Change in volume per atom, distance to the site's neighbours and maximum gap near the Fermi level for point defects in crystals that contain tin

This page gathers change in volume per atom, distance to the site's neighbours and maximum gap near the Fermi level for 10 point defects in crystals that contain tin. None of these numbers are measured. They come from PBEsol calculations run in the unnamed plane-wave code.

```
crystal     crystal structure                      defect  change in volume (%)  mean distance to neighbours (Å)  max. gap near the Fermi level (eV)
SnS2                    Fd-3m  Se-doped, cell of 24 atoms                 -1.49                           2.5243                                 0.8
SnO2                     Pbcn                     6.25% F                  2.98                           2.2238                                 0.8
SnPb5Te4S2                 Pm  Na-doped, cell of 24 atoms                 -1.34                           3.0882                                 0.2
SnSiO4                 C222_1  Sb-doped, cell of 24 atoms                  1.26                           1.9868                                 1.5
TiSiGeSnO8               Imm2   P-doped, cell of 36 atoms                  4.75                           2.2767                                 0.6
Si4GeSnC4                 I-4  Pb-doped, cell of 40 atoms                  1.73                           2.4369                                 0.6
Ba2SnO4                I4/mmm  Si-doped, cell of 35 atoms                 -3.40                           1.8596                                 2.6
BeSnAs2                 I-42d  Si-doped, cell of 32 atoms                 -1.86                           2.4063                                 0.6
MgCdSiSnO6                 R3  Cu-doped, cell of 40 atoms                  0.23                           2.1607                                 1.4
SrSnO3                   Imma                     4.17% S                  3.18                           2.3719                                 1.6
```

Among these crystals, P-doped TiSiGeSnO8 has the largest change in volume per atom (4.75 %) and Si-doped Ba2SnO4 the smallest (-3.40 %). Sorting by maximum gap near the Fermi level does not bring any clear order into change in volume per atom for this set. Crystals that contain silicon (4 of them) have a mean change in volume per atom of 1.99 %, whereas the other crystals average -0.32 %.